# Crystals of space group Cm that contain nitrogen: density, lattice parameter b and volume per atom

I ran PBE+D4 calculations in CP2K on 10 crystals of space group Cm that contain nitrogen, and the table below collects their density, lattice parameter b and volume per atom. I cannot tell from these calculations whether all the crystals listed can be made. Some of them exist only on paper.

```
crystal      density (g/cm³)  b (Å)  volume per atom (Å³)
Ga5In2Sb5N2              6.5   3.06                22.071
Al3Ga4Sb3N4              5.6   3.23                16.602
Al3Ga4As3N4              5.0   3.51                15.223
Al3Ga4P3N4               4.2   3.45                14.418
GaB2SbN2                 4.7   2.61                14.322
AlB2SbN2                 3.8   2.62                14.268
Al3Ga3SbN5               5.0   3.23                13.359
Al3Ga3AsN5               4.8   3.26                12.614
Al3Ga3PN5                4.4   3.26                12.300
Al2GaInN4                5.1   3.22                11.949
```

The density does not follow the lattice parameter b in any clear way here. Averaged over the 5 crystals that contain antimony, the lattice parameter b is 2.95 Å, against 3.34 Å for the rest.